This table gives the band gaps of 7 crystals of space group Cm that contain sulfur. The figures were calculated, using GLLB-SC within GPAW. We take the structures as relaxed with PBEsol, a separate method from the one behind the tabulated values. Bear in mind that the mean atomic mass is a property of the formula alone and not an output of the calculations.

<table>
<tr><th>crystal</th><th>mean atomic mass (u)</th><th>band gap (eV)</th></tr>
<tr><td>Zn2SeS</td><td>60.4</td><td>2.9</td></tr>
<tr><td>BePb4SeS4</td><td>104.5</td><td>1.5</td></tr>
<tr><td>Zn5CdTe2S4</td><td>68.6</td><td>1.6</td></tr>
<tr><td>Zn4Be2Te2Se3S</td><td>67.0</td><td>1.9</td></tr>
<tr><td>Ge2Bi2Te3SeS</td><td>117.5</td><td>0.4</td></tr>
<tr><td>Sn2Pb4TeSe2S3</td><td>120.7</td><td>0.6</td></tr>
<tr><td>Cd4SeS3</td><td>78.1</td><td>2.1</td></tr>
</table>

Of the crystals listed, Zn2SeS has the largest band gap (2.9 eV) and Ge2Bi2Te3SeS the smallest (0.4 eV). The mean atomic mass and the band gap tend to move in opposite directions: a higher mean atomic mass mostly goes with a smaller band gap. The trend does not hold for Sn2Pb4TeSe2S3 and Ge2Bi2Te3SeS. Although the mean atomic mass of Sn2Pb4TeSe2S3 is higher (120.7 u against 117.5 u), its band gap of 0.6 eV is larger than the 0.4 eV of Ge2Bi2Te3SeS.